The table we put together listed the elastic constant C11, density and mean nearest-neighbour distance of 8 crystals of space group P6_3/mmc, all calculated with PET-OMat-S in UPET 0.3.1.

<table>
<tr><th>crystal</th><th>C11 (GPa)</th><th>density (g/cm³)</th><th>mean nearest-neighbour distance (Å)</th></tr>
<tr><td>RuMoN2</td><td>469</td><td>9.299</td><td>2.1460</td></tr>
<tr><td>PrCdAu</td><td>114</td><td>10.129</td><td>3.0114</td></tr>
<tr><td>Li2InPb</td><td>42</td><td>5.446</td><td>2.9392</td></tr>
<tr><td>YCrGe3</td><td>136</td><td>6.530</td><td>2.5967</td></tr>
<tr><td>NaNbS2</td><td>149</td><td>4.098</td><td>2.5963</td></tr>
<tr><td>NaNbO2</td><td>343</td><td>5.350</td><td>2.2299</td></tr>
<tr><td>RbBiTe2</td><td>41</td><td>5.709</td><td>3.3198</td></tr>
<tr><td>NaNbSe2</td><td>128</td><td>5.430</td><td>2.7229</td></tr>
</table>

The highest elastic constant C11 in the table belonged to RuMoN2 (469 GPa), and the lowest elastic constant C11 belonged to RbBiTe2 (41 GPa). Crystals whose mean nearest-neighbour distance was larger usually had an elastic constant C11 that was lower, with some exceptions. One exception was PrCdAu against Li2InPb. PrCdAu had the larger mean nearest-neighbour distance (3.0114 Å against 2.9392 Å), yet its elastic constant C11 was higher, 114 GPa against 42 GPa. Down the group, NaNbO2 343 GPa, NaNbS2 149 GPa, NaNbSe2 128 GPa, each step gave a smaller value of elastic constant C11 than the one before.